The table below holds 14 crystals with the cubic perovskite structure. Its columns give the lattice parameters a. The values come from calculations with LDA in VASP. The mean atomic mass is not a calculated result. It follows directly from the formula.

| crystal | a (Å) | mean atomic mass (u) |
|---|---|---|
| LaBeO3 | 3.62 | 39.2 |
| SrCoO3 | 3.74 | 38.9 |
| NaTiO3 | 3.81 | 23.8 |
| NaMoO3 | 3.83 | 33.4 |
| BaFeO3 | 3.86 | 48.2 |
| PbTiO3 | 3.89 | 60.6 |
| TlNiF3 | 3.98 | 64.0 |
| NaTeO3 | 4.00 | 39.7 |
| TlCoF3 | 4.02 | 64.1 |
| BaScO3 | 4.12 | 46.1 |
| NaTiSe3 | 4.89 | 61.6 |
| SrIrTe3 | 5.25 | 132.5 |
| CsGeBr3 | 5.38 | 89.1 |
| CsSnI3 | 6.05 | 126.5 |

- CsSnI3 has the largest lattice parameter a here, 6.05 Å. LaBeO3 has the smallest, 3.62 Å.
- The lattice parameter a and the mean atomic mass tend to go together. A larger lattice parameter a mostly comes with a higher mean atomic mass.
- One exception is BaScO3 against TlNiF3. BaScO3 has the larger lattice parameter a (4.12 Å against 3.98 Å). Yet its mean atomic mass is lower: 46.1 u against 64.0 u.
- The 8 crystals that contain oxygen have a mean lattice parameter a of 3.86 Å. The others have a mean of 4.93 Å.